## Minimum optical phonon frequency, bulk modulus and transverse speed of sound of crystals of three elements

Calculations with PET-OMat-S, run in UPET, gave the minimum optical phonon frequency, bulk modulus and transverse speed of sound of 10 crystals of three elements, which are listed in the table.

\begin{tabular}{lrrr}
\hline
crystal & min. optical phonon at Γ (cm⁻¹) & bulk modulus (GPa) & transverse speed of sound (km/s) \\
\hline
MnFeNi2 (Pmmm) & 144.60 & 128.88 & 2.7 \\
Co2PtO4 (Imma) & 131.51 & 130.18 & 2.4 \\
Fe7CoB4 (Cmm2) & 112.69 & 235.16 & 4.1 \\
TaVN2 (P3m1) & 112.36 & 221.89 & 2.0 \\
NiPtRu2 (C2/m) & 110.79 & 261.43 & 3.0 \\
In2CoCu (Heusler) & 96.11 & 101.33 & 1.7 \\
Hf2GaRh (Pmmm) & 75.38 & 137.26 & 1.5 \\
TaVC2 (P3m1) & 57.06 & 197.08 & 2.6 \\
TaNb4C5 (Amm2) & 46.99 & 266.37 & 3.1 \\
Al2TeS (P4/mmm) & -175.07 & 58.08 & 2.6 \\
\hline
\end{tabular}

No clear connection between the minimum optical phonon frequency and the transverse speed of sound was found in this set. The minimum optical phonon frequency ranged from -175.07 cm⁻¹ for Al2TeS to 144.60 cm⁻¹ for MnFeNi2, so these two crystals had the lowest and the highest minimum optical phonon frequency in the set.

We listed imaginary phonon frequencies as negative numbers in the table. A negative frequency therefore meant that the structure was not stable in this form.